## Elastic constant C12 and mean nearest-neighbour distance of crystals of space group P4/mmm that contain silver

This table covers 14 crystals of space group P4/mmm that contain silver. For each crystal it gives elastic constant C12 and mean nearest-neighbour distance. The values come from PBE calculations run in VASP 6.6.1.

```
crystal    C12 (GPa)  mean nearest-neighbour distance (Å)
Al3NiAg2       94.84                                2.662
FeAg           58.18                                2.721
AgPt           88.57                                2.794
CuAgCl2        42.21                                2.702
TiAl2Ag        71.25                                2.813
Ag2ClF         41.84                                2.563
AgAuO         119.51                                2.267
NaAgCl2        27.61                                2.812
Ba2InAgO4      44.05                                2.259
CsAgF2         28.17                                2.787
LiAgBrCl       24.51                                2.797
AgHgO          44.89                                2.290
NaAgO          22.76                                2.187
Zn2CuAg        94.96                                2.621
```

The elastic constant C12 does not follow the mean nearest-neighbour distance in any clear way here. For AgAuO, the elastic constant C12 is 119.51 GPa. No other crystal in the table reaches this value. At the other end, NaAgO has the lowest elastic constant C12, 22.76 GPa.